# Formation energy and minimum direct gap across crystals of space group Pmm2

The table lists formation energy and minimum direct gap for 8 crystals of space group Pmm2, calculated at the PBEsol level with ABINIT 10.8.3. The mean atomic mass requires no calculation beyond the formula.

```
crystal    formation energy (eV/atom)  minimum direct gap (eV)  mean atomic mass (u)
BC2N                            -0.26                      1.8                 12.21
Ca2TiSnO6                       -2.68                      3.3                 34.27
Nb2O5                           -2.67                      2.1                 37.97
Rb2TaNbO6                       -2.60                      2.9                 54.08
NaLaHf2O6                       -3.31                      3.9                 61.49
BaZr2PbO6                       -2.94                      3.6                 62.30
Ga2SbP                          -0.20                      0.2                 73.05
HfTiPb2O6                       -2.49                      2.4                 73.68
```

Formation energy and minimum direct gap tend to move in opposite directions across the table. The trend does not hold for Rb2TaNbO6 and Nb2O5: with a higher formation energy (-2.60 eV/atom against -2.67 eV/atom), Rb2TaNbO6 has a larger minimum direct gap (2.9 eV against 2.1 eV). Among these crystals, NaLaHf2O6 shows the largest minimum direct gap and Ga2SbP the smallest, with 3.9 eV and 0.2 eV. Such calculations do not show whether all of these crystals can be made, and some exist only on paper.